We used VASP 6.6.1 with r2SCAN to calculate the minimum optical phonon frequency, volume per atom, band gap and maximum zone-centre phonon frequency without LO shift of 6 crystals that contain aluminium, and the table summarizes what came out.

| crystal | min. optical phonon at Γ (cm⁻¹) | volume per atom (Å³) | band gap (eV) | max. phonon at Γ, no LO shift (cm⁻¹) |
|---|---|---|---|---|
| Al3Sb2P (I-4m2) | 67 | 26.2 | 1.190 | 388.8 |
| AlAg (WC type) | 131 | 16.4 | 0.000 | 260.1 |
| AlIn3N4 (Cmmm) | 104 | 11.6 | 0.964 | 630.7 |
| Al2Ni (Immm) | 210 | 13.0 | 0.000 | 456.4 |
| Al4SbP3 (P-43m) | 110 | 22.5 | 0.868 | 413.7 |
| ScAl3 (Cu3Au type) | 242 | 17.1 | 0.000 | 346.5 |

Of all the crystals listed, ScAl3 has the highest minimum optical phonon frequency (242 cm⁻¹) and Al3Sb2P the lowest (67 cm⁻¹). The band gap and the minimum optical phonon frequency broadly move in opposite directions: a larger band gap usually comes with a lower minimum optical phonon frequency.